**Calculated ionisation energy, mean nearest-neighbour distance, minimum direct gap and surface energy of films with (001) faces**

I've put the ionisation energy, mean nearest-neighbour distance, minimum direct gap and surface energy of 12 films with (001) faces into the table below. The figures come from PBEsol calculations run in VASP.

| crystal | crystal structure | film | ionisation energy (eV) | mean nearest-neighbour distance (Å) | minimum direct gap (eV) | surface energy (J/m²) |
|---|---|---|---|---|---|---|
| KSbF6(001) | Fm-3m | 4.5 Å | 9.373 | 1.994 | 5.5 | 0.1 |
| KF(001) | rock salt | 15.9 Å | 6.050 | 2.640 | 5.4 | 0.2 |
| ScTaO4(001) | P2_1 | 5.1 Å | 4.601 | 1.963 | 3.4 | 1.7 |
| Y2HfO5(001) | Cmcm | 5.4 Å | 4.026 | 2.061 | 2.8 | 1.4 |
| LaGaO3(001) | Pnma | 8.3 Å | 6.025 | 2.023 | 2.7 | 1.2 |
| HfTiO4(001) | P2/c | 10.1 Å | 6.052 | 1.940 | 2.2 | 1.2 |
| KNa2SbS4(001) | I-42m | 11.7 Å | 6.117 | 2.585 | 2.2 | 0.2 |
| Bi2O3(001) | P-42_1c | 11.1 Å | 6.566 | 2.127 | 1.8 | 0.6 |
| SnS2(001) | Fd-3m | 5.2 Å | 5.910 | 2.472 | 1.4 | 0.4 |
| PbTe(001) | rock salt | 12.9 Å | 4.611 | 3.058 | 1.0 | 0.2 |
| Sc2AlN3(001) | Immm | 18.3 Å | 3.357 | 2.095 | 0.6 | 2.8 |
| RhSbS(001) | P2_13 | 12.0 Å | 4.867 | 2.400 | 0.3 | 1.2 |

The table suggests that the ionisation energy tends to be lower in crystals whose surface energy is higher, at least as a rule. HfTiO4(001) goes against this: its surface energy is higher than that of PbTe(001) (1.2 J/m² against 0.2 J/m²), yet its ionisation energy is higher (6.052 eV against 4.611 eV). There's a further case with Bi2O3(001) and KF(001). Of the two, Bi2O3(001) has the higher surface energy, 0.6 J/m² compared with 0.2 J/m², but its ionisation energy of 6.566 eV is higher than the 6.050 eV of KF(001).